**Calculated formation energy and Young's modulus of crystals that contain tellurium**

Each row of the table is one of 8 crystals that contain tellurium. The columns give the formation energy and Young's modulus from SevenNet-0 calculations. SevenNet was used for all of them.

```
crystal,formation energy (eV/atom),Young's modulus (GPa)
Sr4Te3Se (Pm-3m),-1.82,47.6
Na2Li2TeSe (R3m),-1.02,23.1
Zr2Sn2Te3SeS4 (Cm),-0.81,24.5
Zn4TeSe3 (Cm),-0.65,50.0
Cd2TeSe (P3m1),-0.54,25.5
ZnCd3Te3Se (R3m),-0.52,26.8
Zn2Hg2Te3Se (Pmm2),-0.35,32.8
CuAgHgSnTe4 (I-4),-0.19,24.5
```

The formation energy and the Young's modulus show no clear relation in this table. Of all crystals in the table, CuAgHgSnTe4 has the highest formation energy, at -0.19 eV/atom. The lowest formation energy belongs to Sr4Te3Se, at -1.82 eV/atom.